Elastic constant C11, Poisson's ratio, elastic constant C44 and lattice parameter a of crystals of space group P31m, a worked exercise

We begin with a table of 8 crystals of space group P31m, giving the elastic constant C11, Poisson's ratio, elastic constant C44 and lattice parameter a of each as calculated with Stillinger-Weber in the program LAMMPS.

```
crystal        C11 (GPa)  Poisson's ratio  C44 (GPa)   a (Å)
ZnCd5SeS5            118            0.243       37.3  7.1057
Zn6TeS5              118            0.333       26.1  6.7947
Zn3Cd3TeSe3S2        113            0.277       30.8  7.1794
Cd5HgSeS5            112            0.248       34.0  7.1981
Cd6TeS5              108            0.238       34.0  7.2763
Zn3Hg3TeSe3S2        104            0.325       23.6  7.1654
Zn6Te5Se              95            0.326       21.0  7.3794
Hg6TeS5               95            0.344       19.9  7.2906
```

No crystal in the table exceeds the Poisson's ratio of Hg6TeS5, which is 0.344, and none falls below that of Cd6TeS5, which is 0.238. As a general tendency, where the elastic constant C44 is higher, the Poisson's ratio is lower.

Compare ZnCd5SeS5 with Cd6TeS5: ZnCd5SeS5 has the higher elastic constant C44, 37.3 GPa as against 34.0 GPa, and yet its Poisson's ratio (0.243) is higher than that of Cd6TeS5 (0.238). In Zn6TeS5 0.333, Cd6TeS5 0.238, Hg6TeS5 0.344 the Poisson's ratio does not move in one direction all the way down the group. The 4 crystals that contain cadmium have a mean Poisson's ratio of 0.252, while the others average 0.332.